## Surface energy and band gap for a set of films that contain phosphorus

This table holds calculated values of the surface energy and band gap for 9 films that contain phosphorus, obtained with r2SCAN in VASP.

```
crystal             crystal structure    film  surface energy (J/m²)  band gap (eV)
TaAsP(100)                       C2/m   8.0 Å                  1.464           0.00
WP(001)                          Pnma   9.3 Å                  2.298           0.00
Nb4As3P(010)                       Cm   8.5 Å                  2.511           0.00
HgP4(010)                      P2_1/c  13.0 Å                  0.735           0.67
OsP2(010)                        Pnnm  11.8 Å                  1.996           0.75
In5As4P(11-20)                    R3m   6.4 Å                  0.632           0.78
K4HgP2(11-20)                    R-3m  14.0 Å                  0.333           0.81
Al3GaIn2As3P3(010)                 Cm  18.2 Å                  0.816           1.45
AlGaIn2P4(010)                     Cm   4.0 Å                  0.655           2.25
```

Where the surface energy is higher, the band gap is mostly smaller. Compared with In5As4P(11-20), Al3GaIn2As3P3(010) has a higher surface energy, 0.816 J/m² against 0.632 J/m², but a band gap that is larger, 1.45 eV against 0.78 eV. Averaged over the 3 crystals that contain indium, the surface energy is 0.701 J/m², compared with 1.556 J/m² for the rest. Nb4As3P(010) has the highest surface energy in the table, 2.511 J/m², and K4HgP2(11-20) has the lowest, 0.333 J/m².